The maximum atomic spin moment and density of states near the Fermi level tabulated here were calculated for 7 crystals that contain iron. The calculations used PBEsol and were run in VASP 6.6.1. Each structure had already been relaxed with PBE, and these calculations were performed on the resulting geometries. Calculations of this sort leave open whether each of these crystals can be made. Some have so far existed only on paper.

| crystal | structure | max. spin moment of an atom (μB) | DOS within 0.2 eV of the Fermi level (states/eV per atom) |
|---|---|---|---|
| LaYFe2O6 | P4/mmm | 2.562 | 0.494 |
| LaFePtGe2 | I-4m2 | 2.241 | 0.950 |
| FeCoB2 | I-4m2 | 1.591 | 0.542 |
| FeGe | NiAs type | 1.731 | 0.558 |
| MnFe3Co2 | Cmmm | 2.584 | 0.817 |
| K2FeCuCl6 | P4/mmm | 3.683 | 0.497 |
| TiFeAs | P-62m | 1.299 | 0.642 |

Within this set, knowing the density of states near the Fermi level of a crystal says little about its maximum atomic spin moment. The highest density of states near the Fermi level in the table belongs to LaFePtGe2 (0.950 states/eV per atom). The lowest density of states near the Fermi level belongs to LaYFe2O6 (0.494 states/eV per atom). LaYFe2O6 and K2FeCuCl6 have almost the same density of states near the Fermi level (0.494 states/eV per atom and 0.497 states/eV per atom) but a clearly different maximum atomic spin moment (2.562 μB and 3.683 μB).